**Crystals of space group P2/m: minimum direct gap and volume per atom**

The table lists the minimum direct gap and volume per atom of 10 crystals of space group P2/m. All values were calculated with r2SCAN in VASP.

```
crystal    minimum direct gap (eV)  volume per atom (Å³)
Pb6Te5Se                     0.879                 33.96
Y6ScInN8                     0.906                 14.01
Y6ScBN8                      0.735                 13.37
Y2AlInN4                     2.002                 12.57
Hf3SnO8                      3.826                 12.35
Y2ScBN4                      0.732                 12.25
ZrHf2GeO8                    3.219                 11.76
YGa2InN4                     0.703                 11.52
Cd4SiGeO8                    1.381                 11.24
SiGe3O8                      3.072                  8.95
```

The largest volume per atom in the table belonged to Pb6Te5Se (33.96 Å³), the smallest to SiGe3O8 (8.95 Å³). In this set, the minimum direct gap did not follow the volume per atom in any clear way. With almost equal volumes per atom, 12.57 Å³ for Y2AlInN4 and 12.35 Å³ for Hf3SnO8, the two crystals still differed clearly in minimum direct gap: 2.002 eV against 3.826 eV.